## Computed outward shift of the neighbours, density of states near the Fermi level and maximum shift of a host atom of point defects in crystals that contain carbon

The table lists outward shift of the neighbours, density of states near the Fermi level and maximum shift of a host atom for 12 point defects in crystals that contain carbon, all calculated with PBEsol in Quantum ESPRESSO.

```
crystal,crystal structure,defect,mean outward shift of neighbours (Å),DOS within 0.4 eV of the Fermi level (states/eV per atom),max. shift of a host atom (Å)
Zr3CN2,P-3m1,"Zr vacancy (next to 3 C and 3 N), cell of 23 atoms",0.1,0.184,0.128
Nb2Mo2CN3,P3m1,"C-on-N antisite (site 2 of 3), cell of 32 atoms",0.0,0.277,0.020
NbC,rock salt,"Nb vacancy, cell of 53 atoms",0.0,0.333,0.053
HfMoCN,P3m1,"Hf-on-Mo antisite, cell of 36 atoms",0.1,0.407,0.091
Hf3TiC2N2,R3m,"Hf vacancy (site 3 of 3), cell of 31 atoms",0.1,0.180,0.102
La3InC,Pm-3m,"In vacancy, cell of 39 atoms",0.1,0.792,0.079
NbVC,P3m1,"V vacancy, cell of 26 atoms",0.1,0.672,0.071
Si5C,I-4m2,"C vacancy, cell of 29 atoms",0.1,0.151,0.334
GaMo2C,P6_3/mmc,"Ga vacancy, cell of 31 atoms",0.0,0.565,0.041
Zr2HfCN2,P-3m1,"N-on-C antisite, cell of 24 atoms",0.0,0.299,0.019
ZrHfC2,Pmmn,"C vacancy (next to 4 Hf and 2 Zr), cell of 31 atoms",0.1,0.204,0.084
Hf4CN3,Pm-3m,"Hf vacancy (next to 6 N), cell of 31 atoms",0.1,0.215,0.079
```

The largest maximum shift of a host atom in the table belongs to the C vacancy in Si5C (0.334 Å), the smallest maximum shift of a host atom to the N-on-C antisite in Zr2HfCN2 (0.019 Å). On the whole, outward shift of the neighbours and maximum shift of a host atom rise together. Where the outward shift of the neighbours is larger, the maximum shift of a host atom is mostly larger too.